The ionisation energy and band gap tabulated here were calculated for 18 films that contain selenium. The calculations used HSE06 and were run in VASP. Prior to these calculations, all structures had been relaxed using PBE.

| crystal | crystal structure | film | ionisation energy (eV) | band gap (eV) |
|---|---|---|---|---|
| Sn3Te2Se(11-20) | P-3m1 | 8.9 Å | 4.85 | 1.0 |
| Pb5Te2Se3(100) | C2/m | 12.9 Å | 5.04 | 1.1 |
| GeSnTeSe(11-20) | R3m | 8.5 Å | 5.04 | 1.2 |
| PbSe(110) | rock salt | 17.6 Å | 5.06 | 1.4 |
| InCuSe2(100) | Pmn2_1 | 4.1 Å | 5.60 | 1.4 |
| HgSe(110) | zinc blende | 6.7 Å | 5.88 | 1.4 |
| CdHgTeSe(11-20) | R3m | 9.1 Å | 5.80 | 1.6 |
| Pb6SeS5(100) | C2/m | 12.8 Å | 4.93 | 1.7 |
| Sn2SeS(11-20) | R-3m | 4.2 Å | 5.31 | 1.9 |
| Mg2GeSe3(11-20) | P-3m1 | 7.9 Å | 5.33 | 1.9 |
| GaCuSe2(110) | I-42d | 8.0 Å | 5.88 | 2.0 |
| Cd2HgSeS2(11-20) | P3m1 | 6.4 Å | 6.27 | 2.2 |
| Bi2SeO2(100) | I4/mmm | 3.9 Å | 5.53 | 2.3 |
| Mg2TeSe(10-10) | – | 7 Å, Se at the surface | 6.09 | 2.3 |
| CdPbTeSe(11-20) | R3m | 4.4 Å | 5.70 | 2.7 |
| Ca2TeSe(11-20) | R-3m | 4.4 Å | 5.42 | 3.1 |
| Mg4TeSe3(11-20) | R3m | 8.7 Å | 6.39 | 3.2 |
| Li4SeS(11-20) | R-3m | 8.3 Å | 5.92 | 4.2 |

Taken as a whole, the table suggests that a larger band gap usually accompanies a higher ionisation energy. One departure from the trend involves HgSe(110) and Ca2TeSe(11-20). The ionisation energy is 5.88 eV for HgSe(110) and 5.42 eV for Ca2TeSe(11-20), whereas the band gap is 1.4 eV and 3.1 eV respectively, so the band gap of HgSe(110) is smaller despite its higher ionisation energy. A mean ionisation energy of 5.07 eV is found for the 3 crystals that contain tin, and one of 5.66 eV for those that do not.